Listed here are the maximum gap near the Fermi level and maximum shift of a host atom of 11 point defects in crystals that contain zinc. Each value was computed with r2SCAN in the unnamed code.

| crystal | crystal structure | defect | max. gap near the Fermi level (eV) | max. shift of a host atom (Å) |
|---|---|---|---|---|
| Mg2ZnO3 | P-3m1 | Zn vacancy, cell of 23 atoms | 4.180 | 0.1 |
| ZnAl6SiN8 | Pm | N vacancy (site 5 of 6), cell of 31 atoms | 2.222 | 0.1 |
| Zn3TeO6 | R3 | Zn vacancy (site 3 of 3), cell of 39 atoms | 1.994 | 0.2 |
| MgZn3Se2S2 | P3m1 | S vacancy (next to 3 Mg and 1 Zn), cell of 31 atoms | 1.916 | 0.6 |
| Zn3AlInO6 | R3m | O vacancy (site 6 of 6), cell of 32 atoms | 1.499 | 0.3 |
| ZnCdTe2 | P-4m2 | Cd vacancy, cell of 31 atoms | 1.423 | 0.2 |
| MgZnCd2TeS3 | Pm | S interstitial, cell of 33 atoms | 1.355 | 0.9 |
| Zn3Ga2Se6 | R3 | Zn vacancy, cell of 43 atoms | 0.977 | 1.0 |
| ZnHg3Se2S2 | Pmm2 | Se vacancy, cell of 31 atoms | 0.896 | 0.8 |
| ZnHg2TeS2 | Imm2 | Hg-on-Te antisite, cell of 30 atoms | 0.810 | 0.3 |
| CaZnBiF | P4/nmm | H interstitial, cell of 33 atoms | 0.466 | 1.2 |

In general, the larger the maximum gap near the Fermi level, the smaller the maximum shift of a host atom. This does not hold for the S interstitial in MgZnCd2TeS3 and the Hg-on-Te antisite in ZnHg2TeS2. The S interstitial in MgZnCd2TeS3 has the larger maximum gap near the Fermi level of the two, 1.355 eV against 0.810 eV. Its maximum shift of a host atom of 0.9 Å is larger than the 0.3 Å of the Hg-on-Te antisite in ZnHg2TeS2. The S vacancy in MgZn3Se2S2 and the Cd vacancy in ZnCdTe2 break the tendency too. The S vacancy in MgZn3Se2S2 has the larger maximum gap near the Fermi level, 1.916 eV against 1.423 eV. Yet its maximum shift of a host atom is larger: 0.6 Å against 0.2 Å. The mean maximum shift of a host atom is 0.2 Å for the 3 crystals that contain oxygen and 0.6 Å for the rest.